Mean nearest-neighbour distance and density of crystals that contain bromine, calculated values

For 9 crystals that contain bromine, we calculated the mean nearest-neighbour distance and density with MACE-MPA-0, using MACE. The results are given below. The mean atomic mass follows from the formula alone and does not depend on the calculations.

| crystal | structure | mean nearest-neighbour distance (Å) | density (g/cm³) | mean atomic mass (u) |
|---|---|---|---|---|
| NaLiBrCl | R3m | 2.751 | 2.721 | 36 |
| Rb2BrF | P4/mbm | 2.984 | 3.449 | 67 |
| La2Br3Cl3 | P-6 | 3.021 | 4.389 | 78 |
| LiAg3Br4 | C2/m | 2.863 | 5.543 | 81 |
| RbBr | CsCl type | 3.627 | 3.738 | 83 |
| Cs2InCuBr6 | Fm-3m | 2.941 | 4.665 | 92 |
| Ag3IBr2 | P-3m1 | 2.964 | 6.390 | 102 |
| Cs6Br4O | R-3c | 3.192 | 3.771 | 103 |
| Hg2BiBr | R-3m | 3.104 | 9.315 | 173 |

Crystals with a higher density tend to have a higher mean atomic mass as well. The trend does not hold for LiAg3Br4 and Cs6Br4O. Although the density of LiAg3Br4 is higher (5.543 g/cm³ compared with 3.771 g/cm³), its mean atomic mass is lower, at 81 u against 103 u. Although the atoms of Cs6Br4O are heavier on average, its volume per atom of 45.358 Å³, compared with 24.345 Å³ for LiAg3Br4, gives it the lower density. A second exception is found for La2Br3Cl3 and RbBr. La2Br3Cl3 has the higher density of the two (4.389 g/cm³ against 3.738 g/cm³), yet its mean atomic mass is lower than that of RbBr (78 u against 83 u). The lower density of RbBr follows from its larger volume per atom: 36.728 Å³ for RbBr and 29.502 Å³ for La2Br3Cl3. This outweighs its heavier atoms. The density spans from 2.721 g/cm³ for NaLiBrCl to 9.315 g/cm³ for Hg2BiBr.